**Calculated formation energy and mean nearest-neighbour distance for crystals of space group P6_3/mmc**

Here we look at 15 crystals of space group P6_3/mmc. Their formation energy and mean nearest-neighbour distance were calculated with PW91 in SIESTA 5.4.2 and are given in the table.

| crystal | formation energy (eV/atom) | mean nearest-neighbour distance (Å) |
|---|---|---|
| AlInO3 | -2.300 | 1.964 |
| Ti4AlN3 | -1.693 | 2.191 |
| Zr4AlN3 | -1.647 | 2.372 |
| Hf4AlN3 | -1.591 | 2.342 |
| InCuO2 | -1.126 | 1.947 |
| NbP | -0.594 | 2.458 |
| K3Bi | -0.479 | 3.606 |
| Li9Ge4 | -0.383 | 2.614 |
| K3P | -0.352 | 3.313 |
| Li2MgSb | -0.351 | 2.799 |
| Li9Si4 | -0.271 | 2.545 |
| Li2MgPb | -0.239 | 2.885 |
| CsK2 | -0.045 | 4.436 |
| InNi2 | 0.052 | 2.535 |
| CsBa2 | 0.144 | 4.342 |

The largest mean nearest-neighbour distance belongs to CsK2 (4.436 Å). The smallest mean nearest-neighbour distance belongs to InCuO2 (1.947 Å). The formation energy and the mean nearest-neighbour distance mostly rise together here.

The tendency does not hold everywhere. Compare InNi2 and K3Bi: the formation energy is 0.052 eV/atom for InNi2 and -0.479 eV/atom for K3Bi, while the mean nearest-neighbour distance is 2.535 Å for InNi2 and 3.606 Å for K3Bi, so the mean nearest-neighbour distance of InNi2 is smaller. Replacing one element by heavier members of its group, Ti4AlN3 2.191 Å, Zr4AlN3 2.372 Å, Hf4AlN3 2.342 Å, does not shift the mean nearest-neighbour distance the same way at every step.